# Calculated Poisson's ratio, shear modulus, longitudinal speed of sound and maximum zone-centre phonon frequency without LO shift of crystals that contain oxygen

Below are the Poisson's ratio, shear modulus, longitudinal speed of sound and maximum zone-centre phonon frequency without LO shift of 11 crystals that contain oxygen. All values come from MACE-MPA-0 calculations run in MACE.

```
crystal      structure  Poisson's ratio  shear modulus (GPa)  longitudinal speed of sound (km/s)  max. phonon at Γ, no LO shift (cm⁻¹)
HgO        zinc blende            0.469                    5                                3.04                                   166
Zn5CuO6             Cm            0.378                   34                                5.61                                   504
TiZnO3          Pna2_1            0.296                   66                                6.62                                   770
WGeO5               Pm            0.242                   68                                5.50                                   863
KYTi2O6         P4/mmm            0.273                   98                                8.35                                   793
SrLiNb2O6         Cmmm            0.277                   81                                7.32                                   642
Na3SbO4          P-43n            0.329                   18                                4.53                                   716
ZnSn2PbO6           R3            0.315                   60                                5.36                                   657
NbAlO4          P2_1/c            0.327                   98                                8.50                                   759
KHf2TiO6         Fm-3m            0.292                   77                                6.36                                   874
ZrTiPb2O6         Pmm2            0.332                   24                                3.61                                   739
```

Where the shear modulus is higher, the longitudinal speed of sound is usually higher too. Against this trend, WGeO5 has a higher shear modulus than Zn5CuO6 (68 GPa and 34 GPa), but its longitudinal speed of sound of 5.50 km/s is lower than the 5.61 km/s of Zn5CuO6.